## Results for crystals that contain nitrogen: density, volume per atom and formation energy

For 8 crystals that contain nitrogen, the density, volume per atom and formation energy were calculated in VASP with PBE+D3, and the table collects the results. The mean atomic mass needed no calculation beyond the formula.

<table>
<tr><th>crystal</th><th>density (g/cm³)</th><th>mean atomic mass (u)</th><th>volume per atom (Å³)</th><th>formation energy (eV/atom)</th></tr>
<tr><td>In2PN (P-6m2)</td><td>5.3</td><td>69</td><td>21.409</td><td>0.5803</td></tr>
<tr><td>AlIn2SbN2 (Imm2)</td><td>5.9</td><td>68</td><td>19.144</td><td>−0.0390</td></tr>
<tr><td>In6PN5 (P3m1)</td><td>6.3</td><td>66</td><td>17.240</td><td>0.0595</td></tr>
<tr><td>Al3Ga2InN6 (P31m)</td><td>5.0</td><td>35</td><td>11.638</td><td>−0.8821</td></tr>
<tr><td>Al2PN (P-6m2)</td><td>2.5</td><td>25</td><td>16.272</td><td>0.0141</td></tr>
<tr><td>SnH5CN2Cl3 (Amm2)</td><td>2.3</td><td>23</td><td>16.443</td><td>−0.6123</td></tr>
<tr><td>Al6PN5 (P3m1)</td><td>3.1</td><td>22</td><td>11.777</td><td>−1.1722</td></tr>
<tr><td>B2PN (Cm)</td><td>2.9</td><td>17</td><td>9.668</td><td>−0.3978</td></tr>
</table>

For formation energy, the extremes were In2PN at 0.5803 eV/atom and Al6PN5 at −1.1722 eV/atom. Crystals with a higher formation energy mostly had a larger volume per atom as well. This did not hold for B2PN and Al6PN5. B2PN had a higher formation energy (−0.3978 eV/atom, against −1.1722 eV/atom for Al6PN5), and yet its volume per atom was smaller: 9.668 Å³ against 11.777 Å³.